For this exercise I calculated the change in volume per atom and distance to the site's neighbours of 12 point defects in crystals that contain copper with MACE-MPA-0, running MACE, and collected the results in the table below.

| crystal | crystal structure | defect | change in volume (%) | mean distance to neighbours (Å) |
|---|---|---|---|---|
| GaCuSe2 | I-42d | Ni-doped, cell of 40 atoms | -1.14 | 2.346 |
| CoCu4 | C2/m | 12.5% Ni | -1.04 | 2.541 |
| GaInCu2O4 | P-3m1 | Pt-doped, cell of 32 atoms | 0.22 | 1.982 |
| Al2CuO4 | spinel | N-doped, cell of 28 atoms | 0.25 | 1.954 |
| Al4CuRu | R-3m | 25% Zn | 0.26 | 2.758 |
| CuAu3 | Cu3Au type | Zn-doped, cell of 32 atoms | 0.35 | 2.884 |
| CdCu2SiS4 | Pmn2_1 | Se-doped, cell of 32 atoms | 1.12 | 2.474 |
| AlCuO2 | P6_3/mmc | Ga-doped, cell of 32 atoms | 1.36 | 1.996 |
| NaCuO2 | C2/m | 25% F | 1.38 | 2.073 |
| Al2CuAsSe2 | I-4m2 | Br-doped, cell of 30 atoms | 1.42 | 2.876 |
| LiAl4Cu3O8 | C2 | Ge-doped, cell of 32 atoms | 1.43 | 1.788 |
| Cu2GeS3 | Imm2 | Te-doped, cell of 30 atoms | 2.76 | 2.599 |

Change in volume per atom does not follow distance to the site's neighbours here in any way I can make out. The change in volume per atom ranges from -1.14 % for Ni-doped GaCuSe2 up to 2.76 % for Te-doped Cu2GeS3.